## Computed lattice parameter c, mean nearest-neighbour distance and density, crystals of space group I-42d that contain phosphorus

Entries: 6 crystals of space group I-42d that contain phosphorus. Columns: lattice parameter c, mean nearest-neighbour distance and density, as calculated with PET-OMAD-S+D3(BJ) in UPET 0.3.1. The mean atomic mass is not a calculated result. It follows from the formula.

| crystal | c (Å) | mean nearest-neighbour distance (Å) | density (g/cm³) | mean atomic mass (u) |
|---|---|---|---|---|
| MgGeP2 | 10.4632 | 2.360 | 3.1 | 40 |
| ZnSiP2 | 10.3532 | 2.258 | 3.5 | 39 |
| CdSiP2 | 10.3856 | 2.305 | 4.1 | 51 |
| ZnGeP2 | 10.5975 | 2.315 | 4.3 | 50 |
| ZnSnP2 | 11.1800 | 2.374 | 4.7 | 62 |
| MgPbP2 | 11.6982 | 2.524 | 4.8 | 73 |

The lattice parameter c ranges from 10.3532 Å for ZnSiP2 to 11.6982 Å for MgPbP2. Crystals with a larger lattice parameter c mostly have a larger mean nearest-neighbour distance. ZnGeP2 and MgGeP2 run against this: ZnGeP2 has the larger lattice parameter c (10.5975 Å against 10.4632 Å), yet its mean nearest-neighbour distance is smaller, 2.315 Å against 2.360 Å.